This brief covers 14 crystals that contain lead. The volume per atom and density in the table come from my r2SCAN calculations in VASP 6.6.1.

| crystal | structure | volume per atom (Å³) | density (g/cm³) |
|---|---|---|---|
| Hf2SnPb3O9 | Cm | 14.088 | 9.75 |
| HgPb5Te3S3 | P3m1 | 38.186 | 6.22 |
| CdPb3Te3Se | Pmmm | 31.700 | 7.83 |
| ZnPbTe2 | I4/mcm | 28.631 | 7.65 |
| YTaPb2O6 | Pmm2 | 15.635 | 8.29 |
| Mn2Co4PbSb | P4/mmm | 13.625 | 10.28 |
| ThPb2 | P4/nmm | 31.258 | 11.45 |
| ZrSiGePbO8 | I-4 | 10.600 | 6.88 |
| Si4GeSnPbC5 | Cm | 13.838 | 5.71 |
| GePbP2 | I-42d | 23.913 | 5.93 |
| NaPb2BiO6 | P4mm | 15.966 | 7.72 |
| HgPb3Se2S2 | Cm | 32.841 | 6.60 |
| SnPb3F12 | P4/mmm | 22.191 | 4.53 |
| HgPb2Te3 | P-3m1 | 32.687 | 8.45 |

The highest density in the table belongs to ThPb2, at 11.45 g/cm³, and the lowest to SnPb3F12, at 4.53 g/cm³. Across this table, knowing the density says little about the volume per atom. Density depends on two quantities only: the mean atomic mass and the volume per atom. Dividing the first, in u, by the second, in Å³, and multiplying by 1.6605 yields g/cm³. For the 3 entries that contain germanium, the mean density comes to 6.17 g/cm³. For the others it is 8.07 g/cm³.

I cannot tell from these calculations whether all the crystals listed can be made. Some of them exist only on paper.